### Crystals that contain thorium, calculated mean nearest-neighbour distance, maximum zone-centre phonon frequency without LO shift and minimum optical phonon frequency

The table lists the mean nearest-neighbour distance, maximum zone-centre phonon frequency without LO shift and minimum optical phonon frequency of 14 crystals that contain thorium, calculated with PBEsol in the unnamed plane-wave code.

```
crystal            mean nearest-neighbour distance (Å)  max. phonon at Γ, no LO shift (cm⁻¹)  min. optical phonon at Γ (cm⁻¹)
ThB2C (R-3m)                                     1.771                                  1347                             98.8
Th2InH4 (I4/mcm)                                 2.207                                  1281                             32.8
Th2SbN2 (I4/mmm)                                 2.576                                   554                             68.6
ThO2 (I4_1/amd)                                  2.290                                   502                             97.5
Th2PIO2 (P4mm)                                   2.602                                   485                             65.2
ThSO (P4/nmm)                                    2.565                                   479                             94.6
ThPd2Si2 (I4/mmm)                                2.569                                   422                             95.2
ThOs2Si2 (I4/mmm)                                2.562                                   398                             97.0
ThS2 (Pnma)                                      2.824                                   332                             47.6
ThNi2 (P6/mmm)                                   2.557                                   243                             96.6
Th3Ge2 (P4/mbm)                                  2.914                                   192                             63.4
Th2Sn (I4/mcm)                                   3.210                                   169                             67.0
Th2Ag (I4/mcm)                                   3.070                                   160                             58.9
ThTe2 (Pnma)                                     3.155                                   158                             39.9
```

The maximum zone-centre phonon frequency without LO shift ranges from 158 cm⁻¹ for ThTe2 to 1347 cm⁻¹ for ThB2C. In general, the mean nearest-neighbour distance is smaller where the maximum zone-centre phonon frequency without LO shift is higher.

Th2PIO2 and ThNi2 are one exception. Th2PIO2 has the higher maximum zone-centre phonon frequency without LO shift of the two, 485 cm⁻¹ compared with 243 cm⁻¹, while its mean nearest-neighbour distance, 2.602 Å, is larger than that of ThNi2, 2.557 Å. In addition, Th2SbN2 has a higher maximum zone-centre phonon frequency without LO shift than ThOs2Si2 (554 cm⁻¹ and 398 cm⁻¹, respectively) but a larger mean nearest-neighbour distance (2.576 Å and 2.562 Å, respectively), which constitutes a further exception.